### Computed surface energy and mean nearest-neighbour distance for films with (11-20) faces that contain hafnium

The surface energy and mean nearest-neighbour distance reported here for 8 films with (11-20) faces that contain hafnium are calculated values. They were obtained with UPET, using PET-OMat-S.

```
crystal,crystal structure,film,surface energy (J/m²),mean nearest-neighbour distance (Å)
HfVN2(11-20),P-6m2,8.9 Å,1.3,2.0141
HfMoN2(11-20),P-6m2,4.4 Å,1.8,2.0844
Hf2PN(11-20),R-3m,5.1 Å,1.6,2.3148
Hf2CoCuGe2(11-20),R3m,8.2 Å,1.8,2.4685
HfGa(11-20),WC type,10.9 Å,1.3,2.8264
MgHf(11-20),WC type,6.1 Å,1.2,2.9157
Hf(11-20),hcp,4.8 Å,1.7,2.9461
ZrHf3(11-20),P-6m2,8.0 Å,1.8,3.0501
```

MgHf(11-20) and Hf(11-20) have nearly the same mean nearest-neighbour distance (2.9157 Å and 2.9461 Å), but their surface energies differ clearly (1.2 J/m² and 1.7 J/m²). When the crystals are compared by mean nearest-neighbour distance, no consistent trend in the surface energy is observed.